Listed here are 15 crystals that contain lithium with their net spin moment per atom and mean nearest-neighbour distance. The values were calculated with PBEsol, using VASP.

| crystal | structure | net moment per atom (μB) | mean nearest-neighbour distance (Å) |
|---|---|---|---|
| LiGdAg2 | P4/mmm | 1.84 | 2.9947 |
| Li3IrN | Pm-3m | 0.26 | 2.0527 |
| NaLiCr2F8 | Immm | 0.50 | 1.9313 |
| LiNi8 | I4/mmm | 0.48 | 2.4297 |
| Li3Ce2Ag | R-3m | 0.36 | 2.8692 |
| Cs4LiFeBr8 | P4/mmm | 0.20 | 2.7723 |
| Li8CrO6 | R-3 | 0.13 | 1.9034 |
| Li2NiCuO4 | Imma | 0.12 | 1.9420 |
| LiGaNiCl6 | P-31c | 0.22 | 2.3913 |
| Li2FeO2 | P-3m1 | 0.80 | 1.9380 |
| LiTiTe2 | P-3m1 | 0.11 | 2.8011 |
| Li2MgMn3O8 | R-3m | 0.64 | 1.9089 |
| LiMnPO4 | Pnma | 0.71 | 1.7085 |
| LiAlCo2O4 | C2/m | 0.75 | 1.9586 |
| Li6FePb2 | P-62m | 0.27 | 2.8169 |

Within this set, knowing the mean nearest-neighbour distance of a crystal says little about its net spin moment per atom. No crystal in the table exceeds the net spin moment per atom of LiGdAg2, which is 1.84 μB, and none falls below that of LiTiTe2, which is 0.11 μB.